Change in volume per atom and distance to the site's neighbours of arsenic-doped crystals from calculation

The change in volume per atom and distance to the site's neighbours in this table belong to 8 arsenic-doped crystals and result from calculations with PBE+D3(BJ) in VASP 6.6.1.

<table>
<tr><th>crystal</th><th>crystal structure</th><th>defect</th><th>change in volume (%)</th><th>mean distance to neighbours (Å)</th></tr>
<tr><td>BiSb3Te4Se2</td><td>R3m</td><td>As-doped, cell of 30 atoms</td><td>-1.941</td><td>2.756</td></tr>
<tr><td>SbSI</td><td>Pnma</td><td>As-doped, cell of 24 atoms</td><td>0.809</td><td>2.741</td></tr>
<tr><td>Hf3TeSe3S2</td><td>P3m1</td><td>As-doped, cell of 36 atoms</td><td>-0.604</td><td>2.658</td></tr>
<tr><td>HfSe2</td><td>CdI2 type</td><td>As-doped, −1% biaxial strain in the (0001) plane, cell of 27 atoms</td><td>-0.943</td><td>2.638</td></tr>
<tr><td>GaIn3Te2Se2</td><td>P3m1</td><td>As-doped, cell of 32 atoms</td><td>-1.939</td><td>2.613</td></tr>
<tr><td>In2SeS</td><td>R3m</td><td>As-doped, cell of 32 atoms</td><td>0.167</td><td>2.605</td></tr>
<tr><td>HfTiS4</td><td>P-3m1</td><td>As-doped, cell of 24 atoms</td><td>-0.812</td><td>2.573</td></tr>
<tr><td>WSeS</td><td>P3m1</td><td>As-doped, cell of 36 atoms</td><td>-0.104</td><td>2.546</td></tr>
</table>

The distance to the site's neighbours goes up and down with no clear dependence on the change in volume per atom. The distance to the site's neighbours ranges from 2.546 Å for As-doped WSeS up to 2.756 Å for As-doped BiSb3Te4Se2.